# Memo on density and mean nearest-neighbour distance of crystals that contain silicon

For 12 crystals that contain silicon I calculated the density and mean nearest-neighbour distance with rev-vdW-DF2 in CP2K 2026.2. The results are in the table that follows. Mean atomic masses are taken from the formulas, not from the calculations.

\begin{tabular}{lrrrr}
\hline
crystal & structure & density (g/cm³) & mean atomic mass (u) & mean nearest-neighbour distance (Å) \\
\hline
NbWMoSi6 & Fmm2 & 7.1 & 60.13 & 2.6331 \\
Si3Ge2Pb3C4 & P3m1 & 6.9 & 74.93 & 2.1544 \\
Zr2SiN3 & P-3m1 & 6.6 & 42.09 & 2.1054 \\
SrPd2Si2 & I4/mmm & 6.4 & 71.33 & 2.6537 \\
Nb2Mo2Si7Ge & P4mm & 6.2 & 53.91 & 2.6449 \\
Si4Ge3Sn2C3 & P3m1 & 4.7 & 50.31 & 2.1477 \\
SiGe5 & P3m1 & 4.6 & 65.21 & 2.4648 \\
ZrSi4Ge2C3 & R3m & 4.3 & 38.49 & 2.1118 \\
SiO2 & fluorite & 4.1 & 20.03 & 1.9843 \\
SiC & Pmma & 3.1 & 20.05 & 1.8448 \\
SiO2 & P6\_222 & 2.4 & 20.03 & 1.6219 \\
SiS2 & I-42d & 2.4 & 30.74 & 2.1507 \\
\hline
\end{tabular}

In general, a higher density goes with a higher mean atomic mass in this set, with some exceptions. An example against the trend: Zr2SiN3 has a higher density than SiGe5, 6.6 g/cm³ compared with 4.6 g/cm³, and still a lower mean atomic mass, 42.09 u compared with 65.21 u. SiGe5 is the less dense of the two even though its atoms are heavier. The reason is its volume per atom, which is 23.47 Å³ for SiGe5 and 10.65 Å³ for Zr2SiN3.